**Calculated substitution energy, change in volume per atom and distance to the site's neighbours of point defects in crystals that contain hafnium**

For 9 point defects in crystals that contain hafnium, the substitution energy, change in volume per atom and distance to the site's neighbours given here were obtained from SevenNet-l3i5 calculations carried out with SevenNet 0.13.0.

| crystal | crystal structure | defect | substitution energy (eV) | change in volume (%) | mean distance to neighbours (Å) |
|---|---|---|---|---|---|
| Hf2S | P6_3/mmc | O-doped, cell of 24 atoms | -0.30 | -1.4 | 2.496 |
| ZrHfN2 | P4/nmm | Cl-doped, cell of 32 atoms | 3.24 | 2.7 | 2.489 |
| Zr2HfTiO8 | P2 | S-doped, cell of 48 atoms | 4.25 | 0.8 | 2.487 |
| Hf3TaC4 | R-3m | B-doped, cell of 32 atoms | 0.90 | 0.5 | 2.344 |
| Hf5C2N3 | R-3m | B-doped, cell of 30 atoms | 0.98 | 0.8 | 2.333 |
| Hf3Ta3BC5 | Cm | N-doped, cell of 36 atoms | -1.13 | -0.1 | 2.294 |
| Hf3TaC2N2 | R-3m | Ti-doped, cell of 32 atoms | 0.26 | -1.0 | 2.253 |
| Hf5NbCN5 | P3m1 | V-doped, cell of 36 atoms | 2.05 | -1.0 | 2.210 |
| HfGe5N8 | Pm | C-doped, cell of 28 atoms | 2.26 | 1.1 | 1.874 |

At one end of the range stands S-doped Zr2HfTiO8, whose substitution energy of 4.25 eV is the highest in the table, and at the other end N-doped Hf3Ta3BC5, with -1.13 eV. There is a general tendency for the substitution energy to be higher in crystals whose change in volume per atom is larger. This is not without exceptions. B-doped Hf3TaC4, whose change in volume per atom of 0.5 % is larger than that of V-doped Hf5NbCN5 (-1.0 %), has a substitution energy of 0.90 eV, which is lower than the 2.05 eV of V-doped Hf5NbCN5. The 3 crystals that contain tantalum have a mean substitution energy of 0.01 eV, while the remaining ones average 2.08 eV. Defect energies are for neutral defects, with the atoms added or removed exchanged with the pure elements.